**Crystals that contain antimony: minimum direct gaps**

This table gives calculated minimum direct gaps for 14 crystals that contain antimony. The method is PBE, and the calculations were done in CP2K. Before these calculations, the structures had been relaxed with r2SCAN. The mean atomic mass is taken from the formula of each crystal. It is not a result of the calculations.

```
crystal         structure  mean atomic mass (u)  minimum direct gap (eV)
LaAl2SbO6           I-42m                 41.06                      1.9
KSbO3                 R-3                 41.77                      3.1
Na3Sb            P6_3/mmc                 47.68                      0.5
Sn2Sb2O7            Fd-3m                 53.90                      2.2
Al3SbAs2             P3m1                 58.76                      0.7
K3Sb             P6_3/mmc                 59.76                      0.5
CaMg2Sb2            P-3m1                 66.44                      1.4
SrMnSbF            P4/nmm                 70.83                      0.8
TlSbO3                R-3                 74.83                      2.5
ScNiSb       half-Heusler                 75.14                      1.2
AlGa2Sb3             P3m1                 88.62                      0.3
CoSb3                Im-3                106.05                      0.2
Ge2Sb2Te4Se            Cm                108.68                      0.4
YPtSb        half-Heusler                135.25                      0.3
```

Where the minimum direct gap is larger, the mean atomic mass is mostly lower. TlSbO3 and Na3Sb go against this. Although TlSbO3 has the larger minimum direct gap of the two (2.5 eV and 0.5 eV), its mean atomic mass of 74.83 u is higher than the 47.68 u of Na3Sb.